## Computed change in volume per atom, maximum gap near the Fermi level and distance to the site's neighbours of selected germanium-doped crystals

This table gives calculated values of the change in volume per atom, maximum gap near the Fermi level and distance to the site's neighbours for 18 germanium-doped crystals. All calculations were carried out with PBEsol in the unnamed plane-wave code.

| crystal | crystal structure | defect | change in volume (%) | max. gap near the Fermi level (eV) | mean distance to neighbours (Å) |
|---|---|---|---|---|---|
| SiO2 | Ibam | Ge-doped, cell of 54 atoms | 1.0 | 5.301 | 1.73 |
| ZrSiO4 | I4_1/a | Ge-doped, cell of 48 atoms | 0.8 | 4.198 | 1.76 |
| AlPO4 | I-4 | Ge-doped, cell of 30 atoms | 0.2 | 3.170 | 1.93 |
| Sr2SnO4 | Cmce | Ge-doped, cell of 28 atoms | −3.2 | 2.905 | 1.93 |
| In2Si2O7 | Fd-3m | Ge-doped, cell of 44 atoms | 1.3 | 1.839 | 1.89 |
| Al2GaInN4 | P-42m | Ge-doped, +1% biaxial strain in the (001) plane, cell of 32 atoms | 0.5 | 1.764 | 1.92 |
| Ti3PbO7 | P2_1/m | Ge-doped, cell of 44 atoms | −0.9 | 1.576 | 2.30 |
| Al2GaB3N6 | P3m1 | Ge-doped, cell of 48 atoms | 3.2 | 1.516 | 1.92 |
| Al3InN4 | P3m1 | Ge-doped, cell of 32 atoms | 0.7 | 1.118 | 1.91 |
| Al2Ga2As3P | P-4m2 | Ge-doped, +0.5% biaxial strain in the (001) plane, cell of 32 atoms | 0.3 | 0.840 | 2.50 |
| Al2GaIn2P5 | R3m | Ge-doped, cell of 40 atoms | −1.0 | 0.768 | 2.37 |
| CdS | wurtzite | Ge-doped, cell of 36 atoms | 0.6 | 0.668 | 2.58 |
| GaIn2P3 | Imm2 | Ge-doped, cell of 30 atoms | 0.7 | 0.572 | 2.42 |
| Al3GaSb2AsP | Pm | Ge-doped, cell of 32 atoms | −1.4 | 0.535 | 2.46 |
| CuPN2 | I-42d | Ge-doped, cell of 32 atoms | 5.7 | 0.527 | 2.17 |
| Mg2InAgTe4 | I-42m | Ge-doped, cell of 32 atoms | −0.4 | 0.403 | 2.75 |
| InP | zinc blende | Ge-doped, cell of 54 atoms | −0.2 | 0.309 | 2.42 |
| ZnAg2SnS4 | I-42m | Ge-doped, cell of 32 atoms | −1.6 | 0.206 | 2.26 |

Of the crystals in the table, Ge-doped Mg2InAgTe4 has the largest distance to the site's neighbours (2.75 Å) and Ge-doped SiO2 the smallest distance to the site's neighbours (1.73 Å). If the crystals are compared in pairs, the one with the larger distance to the site's neighbours usually has the smaller maximum gap near the Fermi level.

Ge-doped Al2Ga2As3P and Ge-doped ZnAg2SnS4 go against this tendency. The distance to the site's neighbours is larger for Ge-doped Al2Ga2As3P (2.50 Å) than for Ge-doped ZnAg2SnS4 (2.26 Å), whereas the maximum gap near the Fermi level of Ge-doped Al2Ga2As3P, 0.840 eV, is larger than that of Ge-doped ZnAg2SnS4, 0.206 eV. The mean distance to the site's neighbours is 1.79 Å among the 3 crystals that contain silicon and 2.26 Å among the remainder.